For 9 crystals of four elements, we calculated the Fermi velocity and maximum atomic spin moment with vdW-DF-cx, using SIESTA. The results are collected in the table that follows. Before these calculations, each structure was relaxed with another method, PBEsol. Unlike the other columns, the mean atomic mass requires no calculation of the crystal. The formula alone fixes it.

| crystal | structure | mean Fermi velocity (×10⁵ m/s) | max. spin moment of an atom (μB) | mean atomic mass (u) |
|---|---|---|---|---|
| FeNiPdPt | R3m | 3.5 | 2.807 | 104 |
| CrAgTeSe | R3m | 3.7 | 3.179 | 92 |
| CoNiCuRu | F-43m | 1.4 | 1.810 | 71 |
| FeCoNiPd | Pmm2 | 2.7 | 2.751 | 70 |
| MnFeCoNi | Pmm2 | 2.2 | 2.173 | 57 |
| CrFeCoNi | Pmm2 | 2.8 | 2.157 | 56 |
| TiFeCoNi | Pmm2 | 2.5 | 2.513 | 55 |
| AlCoNiCu | P4mm | 2.3 | 1.457 | 52 |
| NbCrSiC | R3m | 2.6 | 0.364 | 46 |

The largest maximum atomic spin moment belongs to CrAgTeSe (3.179 μB), while NbCrSiC has the smallest (0.364 μB). Crystals with a larger maximum atomic spin moment tend to have a higher mean atomic mass as well. The tendency does not hold everywhere. Compared with CoNiCuRu, TiFeCoNi has a larger maximum atomic spin moment (2.513 μB against 1.810 μB) but a lower mean atomic mass (55 u against 71 u). On average, the maximum atomic spin moment is 2.480 μB for the 5 crystals that contain iron and 1.702 μB for the remaining ones.